The table below lists the birefringence and volume per atom of 7 crystals that contain zirconium, all calculated with r2SCAN in the unnamed plane-wave code.

| crystal | birefringence, extraordinary less ordinary index | volume per atom (Å³) |
|---|---|---|
| ZrO2 (P4_2/nmc) | −0.132 | 11.3 |
| ZrHfO4 (P-4m2) | −0.120 | 11.2 |
| Zr3SnO8 (I-42m) | −0.106 | 11.4 |
| ZrSnO4 (I4_1/a) | −0.087 | 11.5 |
| ZrSn3O8 (I-42m) | −0.072 | 11.4 |
| BaZrO3 (cubic perovskite) | 0.000 | 14.9 |
| Ba2ZrTiO6 (Fm-3m) | 0.000 | 13.7 |

There is a tendency, rather than a strict rule, for a higher birefringence to accompany a larger volume per atom. One case running against this is ZrHfO4, whose birefringence (-0.120) exceeds that of ZrO2 (-0.132) while its volume per atom (11.2 Å³) is smaller than that of ZrO2 (11.3 Å³).